## Distance to the site's neighbours and change in volume per atom of point defects in crystals that contain nitrogen

Each row of the table is one of 16 point defects in crystals that contain nitrogen. The columns hold distance to the site's neighbours and change in volume per atom. These were obtained from calculations with PBEsol in VASP.

```
crystal     crystal structure                                                                defect  mean distance to neighbours (Å)  change in volume (%)
ZrHf2Ti2N5               R-3m                                                                  5% C                           2.2336                   0.4
Al3B4N7                   R3m                                                               4.76% C                           1.5375                   0.6
AlBN2                   P-4m2                                            In-doped, cell of 32 atoms                           2.0324                   2.8
ZnSiN2                    R3m  Ge-doped, −1.2% biaxial strain in the (0001) plane, cell of 28 atoms                           2.2207                   3.6
Ti2InN               P6_3/mmc                                            Pb-doped, cell of 32 atoms                           3.0114                   0.5
HfSi2N4                  Imma                                                                25% Sb                           2.1137                  12.9
YSc3AlN5                   Cm                                             C-doped, cell of 30 atoms                           2.3041                   0.7
ZrHf2TiN4              I4/mmm                                             O-doped, cell of 32 atoms                           2.3226                   0.2
ZrHfTiN3                 P3m1                                             W-doped, cell of 24 atoms                           2.2261                  −1.6
Si3Ge3N8                   Cc                                             B-doped, cell of 28 atoms                           1.6064                  −4.2
Ta2NbN3                    P3                                             W-doped, cell of 36 atoms                           2.0073                  −0.2
Nb3MoN4                 P-6m2                                                                 25% C                           2.1697                   1.1
AlN               zinc blende                                            Ge-doped, cell of 32 atoms                           2.2736                   5.6
Hf4CN3                  Pm-3m                                            Ti-doped, cell of 32 atoms                           2.2449                  −0.8
Ti2NbCN2                 Immm                                                                 10% P                           2.3327                   3.7
YSc2InN4                  R3m                    12.5% Mg, −2.4% biaxial strain in the (0001) plane                           2.2649                  −0.1
```

In this table, the change in volume per atom and the distance to the site's neighbours show no clear relation. The change in volume per atom ranges from −4.2 % for B-doped Si3Ge3N8 to 12.9 % for HfSi2N4 with 25% Sb.